Band gap and effective electron mass of crystals of space group C2/m that contain nitrogen

Here we collect the band gap and effective electron mass of 6 crystals of space group C2/m that contain nitrogen. Every value was calculated with PBE, using VASP 6.6.1.

\begin{tabular}{lrr}
\hline
crystal & band gap (eV) & electron mass (mₑ) \\
\hline
Sr2NbInN4 & 0.45 & 0.3 \\
Ba2SiN2Cl2 & 2.61 & 0.5 \\
Sc4GaInN6 & 0.99 & 0.5 \\
MgPbC2N4 & 0.98 & 0.4 \\
MgSnC2N4 & 0.52 & 0.3 \\
MgGeC2N4 & 0.99 & 0.4 \\
\hline
\end{tabular}

If you sort the crystals by effective electron mass, the band gap generally climbs along with it, if not at every single step. Here is a series in which a single element moves down its group: MgGeC2N4 0.99 eV, MgSnC2N4 0.52 eV, MgPbC2N4 0.98 eV. The band gap follows no steady direction.